# Band gap and ionisation energy computed for a set of films with (010) faces

Computed values of the band gap and ionisation energy are given for 14 films with (010) faces. We used HSE06 within VASP 6.6.1. We used structures relaxed previously with PBEsol.

| crystal | crystal structure | film | band gap (eV) | ionisation energy (eV) |
|---|---|---|---|---|
| Ba2Sn(010) | Pnma | 11.1 Å | 0.5 | 2.520 |
| InBr(010) | Cmcm | 12.1 Å | 1.6 | 4.443 |
| ScInN2(010) | Pmmn | 9.1 Å | 2.4 | 4.660 |
| Ge2SnTe2Se(010) | Cm | 6.3 Å | 0.6 | 4.779 |
| Sc2Ge2Te3Se2(010) | Cm | 8.5 Å | 1.6 | 5.152 |
| In3As2P(010) | Imm2 | 19.2 Å | 1.3 | 5.281 |
| Hg2TeSe(010) | Pmc2_1 | 7.7 Å | 1.1 | 5.327 |
| Al3GaSb3P(010) | Cm | 8.5 Å | 1.4 | 5.359 |
| Al4AsP3(010) | Cm | 5.9 Å | 1.0 | 5.996 |
| ZrTiS4(010) | P2_1/m | 7.3 Å | 1.8 | 6.502 |
| ZrHfO4(010) | P2_1/m | 7.1 Å | 5.1 | 6.857 |
| TaVO5(010) | P2_1/m | 9.3 Å | 2.5 | 7.378 |
| MgCdSnO4(010) | – | 10 Å, Mg at the surface | 2.8 | 7.641 |
| SnSiO4(010) | Cmmm | 6.4 Å | 3.2 | 8.725 |

Among these crystals, the ionisation energy is highest for SnSiO4(010) (8.725 eV). It is lowest for Ba2Sn(010) (2.520 eV). A larger band gap usually goes with a higher ionisation energy in this set. An exception appears for ScInN2(010) and Al4AsP3(010). Their band gaps are 2.4 eV and 1.0 eV, so the band gap of ScInN2(010) is larger. Their ionisation energies are 4.660 eV and 5.996 eV, so the ionisation energy of ScInN2(010) is lower. InBr(010) and Hg2TeSe(010) form one more exception. The larger band gap belongs to InBr(010) (1.6 eV, compared with 1.1 eV for Hg2TeSe(010)). The ionisation energy of InBr(010), at 4.443 eV, is lower than the 5.327 eV found for Hg2TeSe(010). For the 4 crystals that contain oxygen, the ionisation energy averages 7.650 eV. For the others, it averages 5.002 eV.